For 9 films with (010) faces, the following table gives the density of states near the Fermi level and mean nearest-neighbour distance as calculated with PBEsol in GPAW 26.7.0.

| crystal | crystal structure | film | DOS within 0.2 eV of the Fermi level (states/eV per atom) | mean nearest-neighbour distance (Å) |
|---|---|---|---|---|
| Cu2GeSe3(010) | Imm2 | 17.5 Å | 0.14 | 2.353 |
| TiVSi4(010) | Amm2 | 3.5 Å | 1.24 | 2.451 |
| Ti2AlSi3(010) | Amm2 | 3.6 Å | 1.00 | 2.505 |
| TiSi2(010) | Fddd | 6.1 Å | 0.61 | 2.506 |
| FeTe2(010) | Pnnm | 6.2 Å | 1.26 | 2.511 |
| TaW3Si8(010) | Cmmm | 7.9 Å | 0.61 | 2.536 |
| ZrPtSi2(010) | Pmc2_1 | 20.8 Å | 0.61 | 2.543 |
| TaNbAl6(010) | C2/m | 5.7 Å | 0.66 | 2.696 |
| Ca2In(010) | Pnma | 8.0 Å | 1.00 | 3.193 |

No crystal here goes above the mean nearest-neighbour distance of Ca2In(010), which is 3.193 Å, or below that of Cu2GeSe3(010), which is 2.353 Å. Knowing the mean nearest-neighbour distance of a crystal here tells you little about its density of states near the Fermi level. With mean nearest-neighbour distance values of 2.506 Å and 2.511 Å, TiSi2(010) and FeTe2(010) are hard to tell apart, but their density of states near the Fermi level of 0.61 states/eV per atom and 1.26 states/eV per atom sets them clearly apart.